## Fermi velocity, lattice parameter a and maximum zone-centre phonon frequency without LO shift across crystals with the zinc-blende structure that contain nitrogen, as calculated

Using PBEsol as implemented in VASP 6.6.1, we computed the Fermi velocity, lattice parameter a and maximum zone-centre phonon frequency without LO shift of 8 crystals with the zinc-blende structure that contain nitrogen, and the table shows them side by side.

```
crystal  mean Fermi velocity (×10⁵ m/s)  a (Å)  max. phonon at Γ, no LO shift (cm⁻¹)
HfN                                7.50   4.86                                523.56
ZrN                                6.61   4.93                                496.39
TiN                                5.11   4.55                                567.65
CoN                                5.06   4.20                                643.51
NiN                                4.95   4.26                                556.40
ZnN                                4.64   4.52                                424.87
RuN                                4.51   4.50                                567.98
FeN                                3.71   4.19                                660.62
```

Of all the crystals listed, ZrN has the largest lattice parameter a (4.93 Å) and FeN the smallest lattice parameter a (4.19 Å). Where the maximum zone-centre phonon frequency without LO shift is higher, the lattice parameter a is usually smaller. One pair that goes against it is HfN and ZnN. Although HfN has the higher maximum zone-centre phonon frequency without LO shift, 523.56 cm⁻¹ compared with 424.87 cm⁻¹, its lattice parameter a of 4.86 Å is larger than the 4.52 Å of ZnN. No simple trend in lattice parameter a appears down the group: TiN 4.55 Å, ZrN 4.93 Å, HfN 4.86 Å.